# Grüneisen parameter, longitudinal speed of sound and transverse speed of sound of crystals that contain aluminium, calculated values

Calculated values of the Grüneisen parameter, longitudinal speed of sound and transverse speed of sound are reported here for 11 crystals that contain aluminium. All calculations used PBEsol as implemented in VASP.

```
crystal             Grüneisen parameter at 300 K  longitudinal speed of sound (km/s)  transverse speed of sound (km/s)
Sc3AlIr4 (Im-3m)                             1.8                                 5.1                              2.70
AlCu3Rh2O6 (C2/m)                            0.9                                 6.3                              2.90
AlSb (zinc blende)                           0.5                                 4.7                              2.62
HfAlPd2 (P6_3/mmc)                           1.9                                 4.9                              2.39
Al3PtRhIr (P4mm)                             2.4                                 5.4                              2.77
Al2Os (I4/mmm)                               1.7                                 6.4                              3.91
TaAlNi2 (Heusler)                            2.1                                 5.3                              2.42
AlOs (CsCl type)                             2.0                                 5.7                              3.11
AlNi (C2/m)                                  1.7                                 6.7                              3.61
ScAlNi2 (Heusler)                            1.8                                 6.2                              3.29
Sc3AlN4 (I4/mmm)                             2.5                                10.1                              6.21
```

In terms of Grüneisen parameter, Sc3AlN4 (2.5) and AlSb (0.5) mark the two ends of the range. No clear relation between longitudinal speed of sound and Grüneisen parameter is evident in this table.